Calculations with LDA in FLEUR give the minimum direct gaps of 8 crystals that contain cobalt, collected in the table. The crystal structures were relaxed beforehand with PBEsol. The mean atomic mass is not a calculated result but follows from the chemical formula.

| crystal | mean atomic mass (u) | minimum direct gap (eV) |
|---|---|---|
| ZrCoBi (half-Heusler) | 119.71 | 1.7 |
| TiCoSb (half-Heusler) | 76.19 | 1.8 |
| ZrCoAs (half-Heusler) | 75.03 | 2.0 |
| TiCoAs (half-Heusler) | 60.57 | 2.1 |
| VCoSi (half-Heusler) | 45.99 | 1.0 |
| KCoO2 (R-3m) | 32.51 | 1.0 |
| NaCoO2 (R-3m) | 28.48 | 0.8 |
| LiCoO2 (R-3m) | 24.47 | 0.9 |

TiCoAs has the largest minimum direct gap in the table at 2.1 eV, while NaCoO2 has the smallest at 0.8 eV. In most cases, the minimum direct gap is larger where the mean atomic mass is higher. The trend does not hold for ZrCoBi and TiCoAs. Although the mean atomic mass of ZrCoBi is higher (119.71 u versus 60.57 u), its minimum direct gap, 1.7 eV, is smaller than that of TiCoAs, 2.1 eV. The mean minimum direct gap is 0.9 eV among the 3 crystals that contain oxygen and 1.7 eV among the others. The minimum direct gap shows no steady trend as one element descends its group: LiCoO2 0.9 eV, NaCoO2 0.8 eV, KCoO2 1.0 eV.